**Density and mean nearest-neighbour distance of crystals of space group F-43m that contain sulfur**

We calculated the density and mean nearest-neighbour distance of 14 crystals of space group F-43m that contain sulfur with PBEsol, running the calculations in SIESTA. The table gathers the results. Unlike the other values, the mean atomic mass is simply worked out from the formula of each crystal.

| crystal | density (g/cm³) | mean atomic mass (u) | mean nearest-neighbour distance (Å) |
|---|---|---|---|
| SnTeS | 5.4 | 93 | 2.736 |
| TaTeS | 8.0 | 114 | 2.573 |
| MgIn4HgS8 | 4.8 | 67 | 2.552 |
| Y4MgZnS8 | 3.5 | 50 | 2.509 |
| ReTeS | 9.0 | 115 | 2.498 |
| AlW4S8 | 7.5 | 78 | 2.327 |
| AlMo4S8 | 4.9 | 51 | 2.317 |
| Cr4AlCuS8 | 3.9 | 40 | 2.300 |
| CaMgCo4S8 | 3.9 | 40 | 2.291 |
| Co4NiPdS8 | 5.3 | 47 | 2.206 |
| BaPbSO6 | 5.6 | 53 | 1.894 |
| CaSO4 | 1.5 | 23 | 1.608 |
| HgSO4 | 3.3 | 49 | 1.603 |
| ZnSO4 | 2.2 | 27 | 1.552 |

Start by finding the ends of the range. SnTeS has the largest mean nearest-neighbour distance in the table, 2.736 Å, and ZnSO4 has the smallest mean nearest-neighbour distance, 1.552 Å. There is a tendency here, though not a strict law. A higher mean atomic mass generally goes with a larger mean nearest-neighbour distance. The trend breaks for BaPbSO6 and Cr4AlCuS8: BaPbSO6 has a higher mean atomic mass (53 u, against 40 u for Cr4AlCuS8), but the mean nearest-neighbour distance of BaPbSO6 is smaller, at 1.894 Å against 2.300 Å.